The maximum shift of a host atom, density of states near the Fermi level and defect formation energy given below for 19 point defects in crystals that contain selenium come from calculations with r2SCAN+D3(BJ) in the unnamed plane-wave code.

```json
[
  {"crystal": "NbWSeS3", "crystal structure": "Cm", "defect": "S vacancy (site 6 of 6), cell of 23 atoms", "max. shift of a host atom (Å)": 0.19, "DOS within 0.4 eV of the Fermi level (states/eV per atom)": 0.3, "defect formation energy (eV)": 3.40},
  {"crystal": "Hf3SnSe8", "crystal structure": "P-3m1", "defect": "Se vacancy (next to 3 Hf), cell of 35 atoms", "max. shift of a host atom (Å)": 0.40, "DOS within 0.4 eV of the Fermi level (states/eV per atom)": 0.1, "defect formation energy (eV)": 2.20},
  {"crystal": "Zr3TiTe7Se", "crystal structure": "P3m1", "defect": "Zr vacancy (site 3 of 3), cell of 35 atoms", "max. shift of a host atom (Å)": 0.94, "DOS within 0.4 eV of the Fermi level (states/eV per atom)": 0.4, "defect formation energy (eV)": 5.44},
  {"crystal": "Hf5Te3Se7", "crystal structure": "P3m1", "defect": "Hf vacancy (site 3 of 5), cell of 59 atoms", "max. shift of a host atom (Å)": 0.85, "DOS within 0.4 eV of the Fermi level (states/eV per atom)": 0.2, "defect formation energy (eV)": 6.52},
  {"crystal": "Nb2W2Se3S5", "crystal structure": "P3m1", "defect": "S-on-Se antisite (site 2 of 3), cell of 48 atoms", "max. shift of a host atom (Å)": 0.08, "DOS within 0.4 eV of the Fermi level (states/eV per atom)": 0.3, "defect formation energy (eV)": -0.60},
  {"crystal": "GeSeS", "crystal structure": "P-3m1", "defect": "Se vacancy, cell of 53 atoms", "max. shift of a host atom (Å)": 0.23, "DOS within 0.4 eV of the Fermi level (states/eV per atom)": 0.1, "defect formation energy (eV)": 0.60},
  {"crystal": "TiSe2", "crystal structure": "P6_3mc", "defect": "Cu interstitial, cell of 25 atoms", "max. shift of a host atom (Å)": 0.15, "DOS within 0.4 eV of the Fermi level (states/eV per atom)": 0.4, "defect formation energy (eV)": 0.10},
  {"crystal": "Pt5Te2Se8", "crystal structure": "P-3m1", "defect": "Pt vacancy (site 2 of 3), cell of 44 atoms", "max. shift of a host atom (Å)": 0.33, "DOS within 0.4 eV of the Fermi level (states/eV per atom)": 0.2, "defect formation energy (eV)": 2.18},
  {"crystal": "NbW3Se8", "crystal structure": "Pmm2", "defect": "Se vacancy (site 1 of 4), cell of 23 atoms", "max. shift of a host atom (Å)": 0.26, "DOS within 0.4 eV of the Fermi level (states/eV per atom)": 0.2, "defect formation energy (eV)": 2.99},
  {"crystal": "ZrHfTe2Se2", "crystal structure": "P3m1", "defect": "Zr-on-Hf antisite, cell of 24 atoms", "max. shift of a host atom (Å)": 0.03, "DOS within 0.4 eV of the Fermi level (states/eV per atom)": 0.1, "defect formation energy (eV)": -0.17},
  {"crystal": "HfTaTeSe3", "crystal structure": "Pm", "defect": "Se vacancy (site 3 of 6), cell of 23 atoms", "max. shift of a host atom (Å)": 0.48, "DOS within 0.4 eV of the Fermi level (states/eV per atom)": 0.4, "defect formation energy (eV)": 3.19},
  {"crystal": "W2Te3Se", "crystal structure": "Pm", "defect": "H interstitial, cell of 25 atoms", "max. shift of a host atom (Å)": 0.08, "DOS within 0.4 eV of the Fermi level (states/eV per atom)": 0.3, "defect formation energy (eV)": 0.72},
  {"crystal": "SiGe2SnSe4S4", "crystal structure": "Pm", "defect": "Sn-on-S antisite (next to 2 Ge and 1 Si), cell of 24 atoms", "max. shift of a host atom (Å)": 0.39, "DOS within 0.4 eV of the Fermi level (states/eV per atom)": 0.2, "defect formation energy (eV)": 0.82},
  {"crystal": "Sb8Se3", "crystal structure": "R-3m", "defect": "Sb vacancy (site 3 of 4), cell of 43 atoms", "max. shift of a host atom (Å)": 0.28, "DOS within 0.4 eV of the Fermi level (states/eV per atom)": 0.2, "defect formation energy (eV)": 0.14},
  {"crystal": "HfPtTe2Se2", "crystal structure": "P3m1", "defect": "Pt vacancy, cell of 23 atoms", "max. shift of a host atom (Å)": 0.38, "DOS within 0.4 eV of the Fermi level (states/eV per atom)": 0.4, "defect formation energy (eV)": 3.49},
  {"crystal": "TiPt2SnSe8", "crystal structure": "P3m1", "defect": "Sn-on-Pt antisite (site 1 of 2), cell of 36 atoms", "max. shift of a host atom (Å)": 0.18, "DOS within 0.4 eV of the Fermi level (states/eV per atom)": 0.2, "defect formation energy (eV)": -0.06},
  {"crystal": "TaSn2Se4S2", "crystal structure": "P3m1", "defect": "Se vacancy (site 3 of 4), cell of 35 atoms", "max. shift of a host atom (Å)": 0.62, "DOS within 0.4 eV of the Fermi level (states/eV per atom)": 0.3, "defect formation energy (eV)": 1.60},
  {"crystal": "Ta2Sn3Se10", "crystal structure": "C2/m", "defect": "Se-on-Sn antisite (site 2 of 2), cell of 30 atoms", "max. shift of a host atom (Å)": 0.05, "DOS within 0.4 eV of the Fermi level (states/eV per atom)": 0.2, "defect formation energy (eV)": 1.96},
  {"crystal": "Hf2TeSeS2", "crystal structure": "P3m1", "defect": "Li interstitial, cell of 25 atoms", "max. shift of a host atom (Å)": 0.20, "DOS within 0.4 eV of the Fermi level (states/eV per atom)": 0.3, "defect formation energy (eV)": -1.40}
]
```

As a rule, though not in every case, the crystals with a higher defect formation energy are also those with a larger maximum shift of a host atom. The S vacancy in NbWSeS3 and the Sn-on-S antisite in SiGe2SnSe4S4 go against this tendency: with a defect formation energy of 3.40 eV, the S vacancy in NbWSeS3 exceeds the Sn-on-S antisite in SiGe2SnSe4S4 (0.82 eV) in this respect, yet its maximum shift of a host atom, 0.19 Å, is smaller than that of the Sn-on-S antisite in SiGe2SnSe4S4, 0.39 Å. The maximum shift of a host atom is largest for the Zr vacancy in Zr3TiTe7Se (0.94 Å) and smallest for the Zr-on-Hf antisite in ZrHfTe2Se2 (0.03 Å). The defects are neutral, and their energies are for atoms exchanged with the pure elements.